### Data on crystals that contain sulfur: band gap, mean nearest-neighbour distance, density and formation energy

The table lists the band gap, mean nearest-neighbour distance, density and formation energy of 10 crystals that contain sulfur, calculated with PBE in GPAW 26.7.0. The calculated densities are usually slightly low, since PBE usually gives volumes slightly larger than measured.

```
crystal     structure  band gap (eV)  mean nearest-neighbour distance (Å)  density (g/cm³)  formation energy (eV/atom)
GeAs2Te2S2       Imm2           0.00                                 2.46            5.028                      0.0322
OsSnS          Pmn2_1           0.52                                 2.43           10.219                     -0.1501
FeCo3S8           R-3           0.00                                 2.21            4.919                     -0.4022
NaAgGeS3         P2_1           1.28                                 2.37            3.387                     -0.5380
K4SeS4          P-43m           1.39                                 2.77            2.152                     -0.6956
NbV2MoS8         Pmmm           0.00                                 2.35            4.053                     -0.7046
Na2TaNbS6          R3           0.96                                 2.41            3.903                     -0.9326
HfTiPb2S6        Pmm2           0.60                                 2.45            5.330                     -0.9559
KYS2             R-3m           2.36                                 2.88            3.063                     -1.9292
Ba4TeS3         Pm-3m           1.94                                 3.32            4.401                     -1.9611
```

Ba4TeS3 has the largest mean nearest-neighbour distance, 3.32 Å, while FeCo3S8 has the smallest, 2.21 Å. Where the band gap is larger, the mean nearest-neighbour distance is mostly larger too. NaAgGeS3 and GeAs2Te2S2 go against this tendency. The band gap of NaAgGeS3 is larger (1.28 eV against 0.00 eV), yet its mean nearest-neighbour distance is smaller: 2.37 Å against 2.46 Å.